For 16 crystals that contain selenium, maximum zone-centre phonon frequency without LO shift, minimum optical phonon frequency, mean nearest-neighbour distance and density were calculated with PBE in VASP 6.6.1, and the table gives the results.

| crystal | structure | max. phonon at Γ, no LO shift (cm⁻¹) | min. optical phonon at Γ (cm⁻¹) | mean nearest-neighbour distance (Å) | density (g/cm³) |
|---|---|---|---|---|---|
| K2CdSe2O6 | R-3m | 774.5 | −51 | 1.994 | 3.9 |
| MgCdSe2 | P6_3mc | 302.1 | 27 | 2.620 | 4.3 |
| Mn2TeSe | P3m1 | 205.5 | 44 | 2.611 | 4.5 |
| ZnCd2SeS2 | P3m1 | 303.0 | 40 | 2.511 | 4.8 |
| Zn4TeSe2S | I-4 | 268.9 | 66 | 2.448 | 5.0 |
| KGdSeO | R3m | 316.0 | 87 | 2.698 | 5.3 |
| Sn2SeS | Pmmn | 174.0 | −97 | 2.935 | 5.5 |
| Ge2SnTeSe2 | P3m1 | 179.0 | 51 | 2.803 | 5.7 |
| ZnHgSeS | P3m1 | 274.1 | 31 | 2.484 | 6.2 |
| Sn4PbSe5 | I4/mmm | 138.4 | −42 | 3.014 | 6.3 |
| AgSe3 | Im-3m | 155.4 | 80 | 2.787 | 6.6 |
| ZnNiSe2 | R-3m | 195.7 | 65 | 2.544 | 6.7 |
| GaTlSeS | P4/mmm | 179.4 | −121 | 2.812 | 6.8 |
| Hg4Te2SeS | P3m1 | 220.2 | 15 | 2.732 | 7.4 |
| Hg5Te3Se2 | Imm2 | 156.1 | 17 | 2.764 | 7.5 |
| OsSe2 | Pa-3 | 263.1 | 116 | 2.498 | 10.6 |

Crystals with a larger mean nearest-neighbour distance mostly have a lower maximum zone-centre phonon frequency without LO shift. The tendency fails for KGdSeO and OsSe2: mean nearest-neighbour distance 2.698 Å against 2.498 Å, maximum zone-centre phonon frequency without LO shift 316.0 cm⁻¹ against 263.1 cm⁻¹. The crystal with the larger mean nearest-neighbour distance, KGdSeO, has the higher maximum zone-centre phonon frequency without LO shift. The mean nearest-neighbour distance is largest for Sn4PbSe5 and smallest for K2CdSe2O6. Densities from PBE are usually slightly too low, because its volumes are slightly larger than measured. A negative frequency in the table stands for an imaginary mode, which means the structure is unstable as given.